Calculated formation energy and volume per atom of crystals that contain nickel

The 13 crystals that contain nickel in the table below were treated with PET-OMat-S in UPET 0.3.1, and their calculated formation energy and volume per atom are listed. Unlike the other columns, the mean atomic mass is obtained from the formula rather than from the calculations.

```
crystal                  formation energy (eV/atom)  mean atomic mass (u)  volume per atom (Å³)
Ni2Sb2PCl (P2_1)                             -0.250                 71.22                18.294
La2Zn3Ni2Pd2Ge3 (P-3m1)                      -0.516                 85.17                17.881
LaNiPtSi2 (I4mm)                             -0.878                 89.77                17.634
GdNi2 (cubic Laves)                          -0.400                 91.55                15.428
Ti2TaNi2PdGe3 (Amm2)                         -0.550                 79.82                14.748
GaCd4Ni5 (P4/m)                              -0.050                 81.28                14.688
Al4Ni3Pd (P4/mmm)                            -0.703                 48.80                12.659
Ni2Ge (P-62m)                                -0.303                 63.34                11.995
Ni4Pd (Immm)                                  0.028                 68.24                11.766
Ni4Mo (I4/m)                                 -0.100                 66.14                11.621
MnCoNi6 (R-3m)                                0.058                 58.25                11.167
Fe3Ni5 (P2/m)                                -0.024                 57.62                10.451
Co3Ni5B4 (Amm2)                              -0.259                 42.79                 8.680
```

Crystals with a higher mean atomic mass generally have a larger volume per atom as well. This tendency is not without exceptions. GdNi2 has a higher mean atomic mass than Ni2Sb2PCl (91.55 u against 71.22 u), yet its volume per atom is smaller (15.428 Å³ against 18.294 Å³).